Table of band gap, electron affinity and ionisation energy for films with (010) faces that contain oxygen

For 9 films with (010) faces that contain oxygen we give the band gap, electron affinity and ionisation energy. All values were computed with HSE06@PBE using GPAW. The crystal structures had previously been relaxed with PBEsol.

| crystal | crystal structure | film | band gap (eV) | electron affinity (eV) | ionisation energy (eV) |
|---|---|---|---|---|---|
| SiO2(010) | Pna2_1 | 7.1 Å | 5.50 | 3.863 | 9.359 |
| TaAlO4(010) | C2/c | 5.0 Å | 4.84 | 3.155 | 7.993 |
| Bi2O3(010) | P2_1/c | 4.0 Å | 4.28 | 1.925 | 6.209 |
| ZrO2(010) | P2_1/c | 5.2 Å | 3.65 | 1.340 | 4.988 |
| MgZn2O3(010) | Imm2 | 4.8 Å | 3.61 | 3.757 | 7.362 |
| HfSnO4(010) | P2_1/m | 5.2 Å | 3.52 | 3.762 | 7.281 |
| HfO2(010) | P2_1/c | 10.4 Å | 3.29 | 1.548 | 4.839 |
| Li2PdO2(010) | Immm | 3.8 Å | 3.00 | 2.051 | 5.054 |
| MgSnO2(010) | P2_1/m | 3.6 Å | 2.82 | 2.683 | 5.506 |

On the whole, the ionisation energy is higher where the band gap is larger. The tendency does not hold for Bi2O3(010) and MgZn2O3(010). Although Bi2O3(010) has the larger band gap of the two (4.28 eV, 3.61 eV), its ionisation energy of 6.209 eV is lower than the 7.362 eV of MgZn2O3(010).